### Tabulated Grüneisen parameter and elastic constant C33 of crystals that contain nickel

For 14 crystals that contain nickel, the Grüneisen parameter and elastic constant C33 were calculated with PBEsol in VASP. The values are collected in the following table.

| crystal | Grüneisen parameter at 300 K | C33 (GPa) |
|---|---|---|
| YNi2P2 (I4/mmm) | 2.01 | 267.3 |
| NiIr3 (P-6m2) | 2.35 | 550.4 |
| Ni4Si3Ge (R3) | 2.28 | 261.2 |
| HfNi2Si2 (I4/mmm) | 1.78 | 297.4 |
| Al2NiCu (P-6m2) | 1.92 | 286.8 |
| LaNi2B2C (I4/mmm) | 1.46 | 255.9 |
| NiCuSb2 (P-3m1) | 1.94 | 174.8 |
| Al3NiPtRh (P4mm) | 2.32 | 226.6 |
| NiRu (P4/mmm) | 2.21 | 370.6 |
| NiCu2Hg (P4/mmm) | 2.38 | 204.7 |
| NiSe (NiAs type) | 2.14 | 202.0 |
| TaNbNi2 (P4/mmm) | 2.05 | 307.5 |
| Ni3Se2 (R32) | 1.49 | 204.2 |
| LaNi2P2 (I4/mmm) | 2.24 | 182.8 |

Here the elastic constant C33 varies without clear regard to the Grüneisen parameter. The highest elastic constant C33 in the table belongs to NiIr3 (550.4 GPa), the lowest to NiCuSb2 (174.8 GPa).